Summary of band gap, maximum lasting d-shell moment and Sommerfeld coefficient in crystals that contain oxygen

Using w2dynamics 1.1.5 on the bands of Quantum ESPRESSO 7.5 with PBEsol+DMFT, we computed the band gap, maximum lasting d-shell moment and Sommerfeld coefficient of 17 crystals that contain oxygen. The table summarizes the results. Before these calculations, the crystal structures were relaxed with r2SCAN. The calculations assume a paramagnet at 600 K. Mean atomic mass is set by the formula alone and is not a calculated quantity.

| crystal | band gap (eV) | max. lasting moment of a d shell (μB) | mean atomic mass (u) | Sommerfeld coefficient γ (mJ/(K²·mol of atoms)) |
|---|---|---|---|---|
| VO2 (Pbca) | 0.0 | 0.9 | 27.6 | 12.028 |
| SrRuO3 (I4/mcm) | 0.0 | 1.2 | 47.3 | 7.832 |
| VO (P-62m) | 0.0 | 1.4 | 33.5 | 6.935 |
| TiIrO3 (R3c) | 0.0 | 0.7 | 57.6 | 6.897 |
| HfNbO4 (P-42_1m) | 0.0 | 0.7 | 55.9 | 5.690 |
| Ba2WMoO6 (Fm-3m) | 0.0 | 1.7 | 65.0 | 4.397 |
| Co3CuPd4O8 (R-3m) | 0.0 | 1.8 | 49.6 | 3.700 |
| Ba2TiMoO6 (Fm-3m) | 0.0 | 1.4 | 51.4 | 3.102 |
| K2ZrRuO6 (Fm-3m) | 0.0 | 1.1 | 36.6 | 3.067 |
| NiBiO3 (R-3c) | 0.0 | 0.6 | 63.1 | 2.596 |
| NiBiO3 (R3m) | 0.0 | 0.6 | 63.1 | 1.771 |
| Ba2HfNbO6 (Fm-3m) | 0.0 | 0.4 | 64.2 | 1.088 |
| BaSrHfNbO6 (F-43m) | 0.0 | 0.4 | 59.2 | 1.062 |
| SrNbO3 (R-3c) | 0.0 | 0.2 | 45.7 | 0.844 |
| HfTiO (P2/c) | 0.0 | 0.1 | 80.8 | 0.759 |
| BaSrCuO3 (Pmmm) | 0.0 | 0.3 | 56.1 | 0.563 |
| La2CuO4 (I4/mmm) | 0.0 | 0.2 | 57.9 | 0.381 |

The largest maximum lasting d-shell moment in the table belongs to Co3CuPd4O8 (1.8 μB), the smallest to HfTiO (0.1 μB). Crystals with a larger maximum lasting d-shell moment tend to have a larger Sommerfeld coefficient as well. Co3CuPd4O8 runs against this trend: its maximum lasting d-shell moment is larger than that of VO2 (1.8 μB against 0.9 μB), yet its Sommerfeld coefficient, at 3.700 mJ/(K²·mol of atoms), is smaller than the 12.028 mJ/(K²·mol of atoms) of VO2. Here too the tendency fails, for Ba2TiMoO6 and TiIrO3. Ba2TiMoO6 has the larger maximum lasting d-shell moment (1.4 μB against 0.7 μB), and still its Sommerfeld coefficient is smaller (3.102 mJ/(K²·mol of atoms) against 6.897 mJ/(K²·mol of atoms) for TiIrO3).